For 16 elemental crystals, the volume per atom and density were computed with vdW-DF in VASP 6.6.1, and the results appear in the table.

| crystal | structure | volume per atom (Å³) | density (g/cm³) |
|---|---|---|---|
| Mg | hcp | 23.36 | 1.7 |
| Si | diamond | 20.94 | 2.2 |
| Al | fcc | 17.04 | 2.6 |
| C | P6_3/mmc | 5.83 | 3.4 |
| C | diamond | 5.82 | 3.4 |
| Ge | diamond | 25.02 | 4.8 |
| Sn | diamond | 38.84 | 5.1 |
| Te | R-3m | 35.07 | 6.0 |
| Ni | fcc | 11.38 | 8.6 |
| Ag | fcc | 19.06 | 9.4 |
| Pb | fcc | 33.75 | 10.2 |
| Ru | hcp | 14.24 | 11.8 |
| Au | fcc | 19.07 | 17.2 |
| W | bcc | 16.58 | 18.4 |
| Pt | fcc | 16.39 | 19.8 |
| Os | hcp | 14.76 | 21.4 |

The largest volume per atom belonged to Sn (38.84 Å³), the smallest to C (diamond) (5.82 Å³). In this table, the density and the volume per atom showed no clear relation to each other. Density equals the mean atomic mass divided by the volume per atom. With the mass in u and the volume in Å³, multiplying by 1.6605 gave the density in g/cm³.